## Maximum gap near the Fermi level, defect formation energy and maximum shift of a host atom of oxygen interstitials in crystals that contain fluorine

For 7 oxygen interstitials in crystals that contain fluorine we have calculated the maximum gap near the Fermi level, defect formation energy and maximum shift of a host atom with PBEsol, using the unnamed plane-wave code, and the results are collected in the following table.

```
crystal     crystal structure                            defect  max. gap near the Fermi level (eV)  defect formation energy (eV)  max. shift of a host atom (Å)
NaMgF3                   Pnma  O interstitial, cell of 41 atoms                                3.54                         3.080                           1.09
CaF2                     Pnma  O interstitial, cell of 25 atoms                                3.94                         3.009                           0.81
ThNa2F6                 P-62m  O interstitial, cell of 28 atoms                                3.54                         2.417                           0.96
RbAsF6                    R-3  O interstitial, cell of 25 atoms                                3.69                         2.272                           0.91
Rb4VGaF12               P-3m1  O interstitial, cell of 37 atoms                                1.09                         2.036                           0.83
Fe2TeSO8F2                 C2  O interstitial, cell of 29 atoms                                0.65                         1.779                           1.11
SrZnSbF                P4/nmm  O interstitial, cell of 33 atoms                                0.56                        -1.989                           0.47
```

In most cases, a crystal with a larger maximum gap near the Fermi level also has a higher defect formation energy, though this should be read as a tendency rather than a strict rule. Looking closely, the O interstitial in RbAsF6 and the O interstitial in NaMgF3 do not fit the pattern. The maximum gap near the Fermi level is 3.69 eV for the O interstitial in RbAsF6 and 3.54 eV for the O interstitial in NaMgF3, while the defect formation energy is 2.272 eV for the O interstitial in RbAsF6 and 3.080 eV for the O interstitial in NaMgF3, so the defect formation energy of the O interstitial in RbAsF6 is lower. Of the crystals in the table, the O interstitial in CaF2 has the largest maximum gap near the Fermi level, 3.94 eV, and the O interstitial in SrZnSbF the smallest, 0.56 eV.

All defects are taken to be neutral, and their energies are given for atoms exchanged with the pure elements.